# Comparing net spin moment per atom and mean nearest-neighbour distance across crystals of four elements

We use the unnamed code with r2SCAN to calculate the net spin moment per atom and mean nearest-neighbour distance of 7 crystals of four elements. The table shows the results. Unlike the other columns, the mean atomic mass is not a calculated result but follows from the formula.

| crystal | structure | net moment per atom (μB) | mean nearest-neighbour distance (Å) | mean atomic mass (u) |
|---|---|---|---|---|
| MnFe2Ni12Pd | R-3m | 1.2 | 2.4915 | 61.09 |
| ZnFe2Co4Si | P4/mmm | 1.3 | 2.4143 | 55.11 |
| LaY2TiO6 | P3m1 | 0.1 | 2.2304 | 46.06 |
| Sr2RuPbO6 | P4/mmm | 0.3 | 2.1644 | 57.95 |
| MgCd2CoO4 | Cm | 0.0 | 2.0335 | 46.51 |
| TiNbV2O8 | Cmmm | 0.2 | 1.9528 | 30.89 |
| TaGaCu4O8 | I-4m2 | 0.3 | 1.8780 | 45.20 |

Crystals with a higher mean atomic mass tend to have a larger mean nearest-neighbour distance as well. Sr2RuPbO6 does not follow this trend. Its mean atomic mass is higher than that of ZnFe2Co4Si (57.95 u against 55.11 u), but its mean nearest-neighbour distance is smaller (2.1644 Å against 2.4143 Å). MnFe2Ni12Pd has the largest mean nearest-neighbour distance in the table (2.4915 Å), and TaGaCu4O8 has the smallest mean nearest-neighbour distance (1.8780 Å).